Comparing point defects in crystals that contain germanium by maximum shift of a host atom and outward shift of the neighbours

This page gives calculated maximum shift of a host atom and outward shift of the neighbours for 10 point defects in crystals that contain germanium. The calculations were done in LAMMPS 22 Jul 2025 at the Tersoff level.

| crystal | crystal structure | defect | max. shift of a host atom (Å) | mean outward shift of neighbours (Å) |
|---|---|---|---|---|
| Si2Ge | P3m1 | Ge vacancy (site 1 of 4), cell of 47 atoms | 0.673 | −0.118 |
| Si7Ge | C2/m | Si vacancy (site 2 of 5), cell of 31 atoms | 0.238 | 0.197 |
| Si5Ge3 | R3m | Si vacancy (site 5 of 5), cell of 31 atoms | 0.204 | 0.189 |
| Si13Ge | Cm | Ge-on-Si antisite (site 1 of 13), cell of 42 atoms | 0.036 | 0.034 |
| SiGe4 | Imma | Si-on-Ge antisite (site 4 of 4), cell of 30 atoms | 0.035 | −0.035 |
| Si7Ge3 | R3m | Si-on-Ge antisite (site 3 of 3), cell of 30 atoms | 0.035 | −0.034 |
| Si9Ge | I-4 | Ge-on-Si antisite (site 2 of 3), cell of 40 atoms | 0.035 | 0.034 |
| SiGe | Imm2 | Si-on-Ge antisite (next to 3 Ge and 1 Si), −1% biaxial strain in the (001) plane, cell of 32 atoms | 0.035 | −0.030 |
| Si4Ge | R-3m | Si-on-Ge antisite, cell of 30 atoms | 0.035 | −0.034 |
| SiGe5 | C222_1 | Ge-on-Si antisite, cell of 24 atoms | 0.030 | 0.030 |

The Si vacancy in Si7Ge comes out with the largest outward shift of the neighbours, at 0.197 Å, while the Ge vacancy in Si2Ge has the smallest outward shift of the neighbours, at −0.118 Å. In this table the outward shift of the neighbours and the maximum shift of a host atom do not seem to be related in any clear way.